# Calculated ionisation energy, electron affinity and minimum direct gap for films that contain selenium

Below are 7 films that contain selenium. For each, ionisation energy, electron affinity and minimum direct gap were computed with PBEsol+D3(BJ) in SIESTA 5.4.2. The structures were relaxed beforehand with PBE.

```
crystal	crystal structure	film	ionisation energy (eV)	electron affinity (eV)	minimum direct gap (eV)
Mg2SeS(11-20)	R3m	10.3 Å	6.1	3.25	2.820
MgZn3Se2S2(11-20)	P3m1	10.0 Å	5.9	3.60	2.346
Zn3Se2S(11-20)	P3m1	8.0 Å	6.0	3.74	2.240
CdHgTeSe(11-20)	P3m1	4.5 Å	5.5	3.43	2.087
Zn5TeSeS3(100)	Imm2	8.0 Å	5.1	3.48	1.648
Cd5Te2Se3(100)	Imm2	9.0 Å	5.6	4.15	1.473
In2SeS2(100)	C2	19.8 Å	6.0	5.54	0.410
```

The minimum direct gap of Mg2SeS(11-20) is the largest here, at 2.820 eV. That of In2SeS2(100) is the smallest, at 0.410 eV. Where the minimum direct gap is larger, the electron affinity is mostly smaller. MgZn3Se2S2(11-20) and CdHgTeSe(11-20) go against this. MgZn3Se2S2(11-20) has the larger minimum direct gap (2.346 eV against 2.087 eV) but the larger electron affinity (3.60 eV against 3.43 eV).